Formation energy and effective electron mass for a set of crystals of space group Amm2

Listed below are the formation energy and effective electron mass of 11 crystals of space group Amm2. All values were obtained from PBEsol calculations in VASP.

| crystal | formation energy (eV/atom) | electron mass (mₑ) |
|---|---|---|
| SrCaLi4Nb4O14 | -2.79 | 0.553 |
| SnPbBiSbCl2O4 | -1.36 | 0.381 |
| Ag5S4NCl2 | 0.02 | 0.262 |
| Li8ZrSnO8 | -2.20 | 0.682 |
| Sc3Al2BN6 | -1.22 | 0.725 |
| CaZn3O4 | -1.78 | 0.227 |
| KYHf2S6 | -1.54 | 0.486 |
| BaSi2PbO6 | -2.45 | 0.485 |
| Mg3CdSeS3 | -1.17 | 0.200 |
| Rb3KHg2O4 | -1.08 | 0.766 |
| YSc3In2N6 | -1.25 | 0.373 |

The formation energy ranges from -2.79 eV/atom for SrCaLi4Nb4O14 to 0.02 eV/atom for Ag5S4NCl2. In this set of crystals, the formation energy does not follow the effective electron mass in any clear way. For the 3 crystals that contain nitrogen, the mean formation energy is -0.82 eV/atom. For the remaining crystals it is -1.80 eV/atom.